Calculated values of minimum direct gap and static permittivity for 10 crystals that contain beryllium follow. All runs used r2SCAN in the unnamed code.

```
crystal        structure  minimum direct gap (eV)  static relative permittivity
MgBe2As2           P-3m1                      2.9                          17.9
BeAl2SiAs4         I-42m                      1.5                          10.6
Be2Cd2Te3Se           C2                      2.0                          10.1
BeCd3Se2S2          Cmm2                      1.8                           9.5
Zn2BeSe2S           P3m1                      2.5                           9.2
Zn4BeSe5             I-4                      2.4                           9.2
Zn3Be2SeS4           R3m                      2.7                           8.4
ZnBeS2               R3m                      3.9                           8.0
Mg3BeTe4           P-43m                      3.0                           7.8
BeSe         zinc blende                      5.0                           7.5
```

- Crystals with a larger minimum direct gap mostly have a lower static permittivity.
- Compare MgBe2As2 and BeCd3Se2S2: the minimum direct gap is 2.9 eV against 1.8 eV, the static permittivity 17.9 against 9.5, so MgBe2As2 combines a larger minimum direct gap with a static permittivity that is higher.
- The static permittivity is highest for MgBe2As2 (17.9) and lowest for BeSe (7.5).